# Calculated volume per atom and density of states near the Fermi level of crystals of space group Pmma that contain silicon

Below are 8 crystals of space group Pmma that contain silicon with their volume per atom and density of states near the Fermi level. The values come from PBE calculations run in VASP.

```json
[
  {"crystal": "HfCoSi2", "volume per atom (Å³)": 14.971, "DOS within 0.2 eV of the Fermi level (states/eV per atom)": 0.75},
  {"crystal": "Si3C", "volume per atom (Å³)": 15.767, "DOS within 0.2 eV of the Fermi level (states/eV per atom)": 0.15},
  {"crystal": "Si3Sn", "volume per atom (Å³)": 23.724, "DOS within 0.2 eV of the Fermi level (states/eV per atom)": 0.15},
  {"crystal": "Pt2SiGe", "volume per atom (Å³)": 15.630, "DOS within 0.2 eV of the Fermi level (states/eV per atom)": 0.18},
  {"crystal": "HfIrSi2", "volume per atom (Å³)": 15.985, "DOS within 0.2 eV of the Fermi level (states/eV per atom)": 0.54},
  {"crystal": "Co2SiGe", "volume per atom (Å³)": 12.198, "DOS within 0.2 eV of the Fermi level (states/eV per atom)": 1.17},
  {"crystal": "ScVSi2", "volume per atom (Å³)": 15.277, "DOS within 0.2 eV of the Fermi level (states/eV per atom)": 0.88},
  {"crystal": "HfPtSi2", "volume per atom (Å³)": 16.354, "DOS within 0.2 eV of the Fermi level (states/eV per atom)": 0.51}
]
```

The volume per atom ranges from 12.198 Å³ for Co2SiGe to 23.724 Å³ for Si3Sn. In most pairs of crystals, the one with the higher density of states near the Fermi level has the smaller volume per atom. Not every crystal fits. HfIrSi2 has the higher density of states near the Fermi level (0.54 states/eV per atom, against 0.18 states/eV per atom for Pt2SiGe) but the larger volume per atom (15.985 Å³, against 15.630 Å³). HfPtSi2 and Si3C also go against the tendency. HfPtSi2 has the higher density of states near the Fermi level (0.51 states/eV per atom against 0.15 states/eV per atom), yet its volume per atom is larger than that of Si3C: 16.354 Å³ against 15.767 Å³.